Table of lattice parameter c and formation energy for crystals with the wurtzite structure

The table lists the calculated lattice parameter c and formation energy of 9 crystals with the wurtzite structure, obtained with rev-vdW-DF2 in CP2K 2026.2. Mean atomic masses are taken from the formulas, not from the calculations.

```
crystal  c (Å)  formation energy (eV/atom)  mean atomic mass (u)
WAs       8.91                      0.5182                 129.4
TaAs      9.39                      0.2278                 127.9
WN        6.43                     -0.3215                  98.9
WC        5.99                      0.3929                  97.9
HfN       5.62                     -1.5477                  96.2
GeSn      7.24                      0.0601                  95.7
InN       5.81                     -0.0227                  64.4
SiGe      6.53                      0.0638                  50.4
SiC       5.07                     -0.2510                  20.0
```

The crystals with a larger lattice parameter c mostly also have a higher formation energy. One exception is GeSn, whose lattice parameter c (7.24 Å) is larger than that of WC (5.99 Å) while its formation energy (0.0601 eV/atom) is lower than that of WC (0.3929 eV/atom). Among these crystals, TaAs has the largest lattice parameter c, at 9.39 Å, and SiC the smallest lattice parameter c, at 5.07 Å.